Computed minimum direct gap and electron affinity across films that contain tellurium

The table lists minimum direct gap and electron affinity for 7 films that contain tellurium. All values were calculated with PBE+D3(BJ) in GPAW. All structures come from an earlier relaxation with PBEsol.

\begin{tabular}{lrrrr}
\hline
crystal & crystal structure & film & minimum direct gap (eV) & electron affinity (eV) \\
\hline
HgTe(10-10) & P3\_121 & 10.4 Å & 0.416 & 4.4 \\
AgInTe2(11-20) & R3m & 9.2 Å & 0.671 & 4.3 \\
InAuTe2(11-20) & P3m1 & 9.1 Å & 0.922 & 4.2 \\
LiInTe2(11-20) & P3m1 & 6.8 Å & 1.344 & 4.1 \\
ZnTe(10-10) & P6\_422 & 13.5 Å & 0.855 & 4.1 \\
CdTe(10-10) & wurtzite & 11.9 Å & 1.293 & 3.9 \\
In2Te5(100) & I4/m & 8.0 Å & 1.220 & 3.9 \\
\hline
\end{tabular}

Minimum direct gap and electron affinity tend to move in opposite directions. Where the minimum direct gap is larger, the electron affinity is mostly smaller. LiInTe2(11-20) goes against this. Its minimum direct gap is larger than that of In2Te5(100), 1.344 eV against 1.220 eV. Yet its electron affinity is larger: 4.1 eV against 3.9 eV. Minimum direct gap spans from 0.416 eV for HgTe(10-10) to 1.344 eV for LiInTe2(11-20). So LiInTe2(11-20) has the largest minimum direct gap and HgTe(10-10) the smallest minimum direct gap.